The following 9 crystals of space group Cm that contain germanium are listed with their maximum zone-centre phonon frequency without LO shift, Young's modulus and longitudinal speed of sound, as calculated in LAMMPS 22 Jul 2025 with Tersoff.

```
crystal  max. phonon at Γ, no LO shift (cm⁻¹)  Young's modulus (GPa)  longitudinal speed of sound (km/s)
SiGe11                                  421.0                 138.90                                5.50
Si5Ge7                                  504.4                 138.32                                6.18
SiGe                                    510.7                 137.77                                6.40
Si7Ge5                                  511.7                 137.33                                6.63
Si9Ge5                                  523.1                 137.24                                6.83
Si7Ge3                                  523.5                 135.77                                7.02
Si9Ge                                   532.0                 133.49                                7.88
Si11Ge                                  532.7                 133.22                                7.97
Si13Ge                                  533.1                 133.02                                8.04
```

The maximum zone-centre phonon frequency without LO shift of Si13Ge, 533.1 cm⁻¹, is the highest in the table. That of SiGe11, 421.0 cm⁻¹, is the lowest. Without exception, the crystals sorted by Young's modulus appear in reverse order when sorted by maximum zone-centre phonon frequency without LO shift.